### Calculated change in volume per atom, substitution energy and distance to the site's neighbours of point defects in crystals that contain germanium

For 12 point defects in crystals that contain germanium we give the change in volume per atom, substitution energy and distance to the site's neighbours. All values were computed with SevenNet-0 using SevenNet.

| crystal | crystal structure | defect | change in volume (%) | substitution energy (eV) | mean distance to neighbours (Å) |
|---|---|---|---|---|---|
| VGe3 | Pm-3n | Si-doped, cell of 32 atoms | -1.0 | -0.132 | 2.896 |
| Hf2Ge | I4/mcm | Ti-doped, cell of 24 atoms | -0.8 | 0.248 | 3.191 |
| Si4GeC3 | Pmm2 | P-doped, cell of 32 atoms | 3.4 | 0.436 | 2.269 |
| Cu3Ge | P6_3/mmc | Ag-doped, cell of 24 atoms | 2.4 | 0.376 | 2.718 |
| CoNiRuGe6 | P3m1 | In-doped, cell of 36 atoms | -0.4 | -0.080 | 2.879 |
| Si3Ge5 | P3m1 | P-doped, cell of 32 atoms | -0.1 | 0.066 | 2.439 |
| Si3GeO8 | Cmmm | N-doped, cell of 48 atoms | 0.3 | 4.798 | 1.848 |
| Si6GeSn | P-42m | Bi-doped, cell of 32 atoms | 0.7 | 0.697 | 2.659 |
| Ge | P6_3/mmc | In-doped, cell of 32 atoms | 1.7 | 0.404 | 2.620 |
| GeSn | zinc blende | Ga-doped, cell of 32 atoms | -1.8 | -0.200 | 2.520 |
| Si7Ge | P-42m | Sb-doped, −2.25% biaxial strain in the (001) plane, cell of 32 atoms | 0.7 | 0.478 | 2.551 |
| GeSnO4 | P-42_1m | Bi-doped, cell of 24 atoms | 3.6 | 2.683 | 2.204 |

Of all the entries, N-doped Si3GeO8 has the highest substitution energy, at 4.798 eV. The lowest is that of Ga-doped GeSn, at -0.200 eV. Where the substitution energy is higher, the change in volume per atom is mostly larger too. N-doped Si3GeO8 and P-doped Si4GeC3 go against this: N-doped Si3GeO8 has the higher substitution energy (4.798 eV against 0.436 eV), yet its change in volume per atom is smaller (0.3 % against 3.4 %).